**Calculated densities of states near the Fermi level across crystals of three elements**

Calculations with r2SCAN+SOC in the unnamed plane-wave code supplied the densities of states near the Fermi level shown here for 13 crystals of three elements. Before the calculations, each structure was relaxed with PBEsol. Only the formula is needed for the mean atomic mass, so it is not a result of the calculations.

| crystal | mean atomic mass (u) | DOS within 0.2 eV of the Fermi level (states/eV per atom) |
|---|---|---|
| AgPbAs (P4_2/mmc) | 130.0 | 0.227 |
| CuAuSb (Pmm2) | 127.4 | 0.341 |
| Cu6PtIr3 (P-6m2) | 115.3 | 0.835 |
| CuAg2Sn (P2_1/m) | 99.5 | 0.238 |
| TlCu2Se2 (I4/mmm) | 97.9 | 0.445 |
| La2Al2I (P6_3/mmc) | 91.7 | 0.363 |
| BaFe2As2 (I4/mmm) | 79.8 | 0.586 |
| Zr2HfN3 (P-3m1) | 67.2 | 0.298 |
| VW2Si6 (C2/m) | 65.2 | 0.298 |
| HfVB2 (Pmn2_1) | 62.8 | 0.397 |
| TiTaSi4 (Amm2) | 56.9 | 0.391 |
| TaNbAl6 (C2/m) | 54.5 | 0.121 |
| TiNbSi4 (F222) | 42.2 | 0.240 |

Values of density of states near the Fermi level range from 0.121 states/eV per atom for TaNbAl6 up to 0.835 states/eV per atom for Cu6PtIr3. Sorted by mean atomic mass, the crystals fall in no recognizable order of density of states near the Fermi level.